## Table of crystals that contain oxygen with mean nearest-neighbour distance and Young's modulus

For 9 crystals that contain oxygen I ran PBEsol calculations in Quantum ESPRESSO. The table gives the resulting mean nearest-neighbour distance and Young's modulus.

```
crystal            structure  mean nearest-neighbour distance (Å)  Young's modulus (GPa)
BaPbO3      cubic perovskite                                 2.32                    168
HfO2                I4_1/amd                                 2.06                    134
Na8S3O                 Pm-3m                                 2.63                     45
KTaO3       cubic perovskite                                 2.16                    321
NaLi2Co3O6              C2/m                                 1.96                    227
ZnCdO2                 P-4m2                                 2.03                     69
Mg3CuO4                Pm-3m                                 2.10                    265
Ba2TiPbO6              Fm-3m                                 2.17                    213
YNbO4                   Cmmm                                 2.02                    203
```

Of all entries, Na8S3O has the largest mean nearest-neighbour distance (2.63 Å) and NaLi2Co3O6 the smallest (1.96 Å). In this table the mean nearest-neighbour distance does not follow the Young's modulus in any clear way.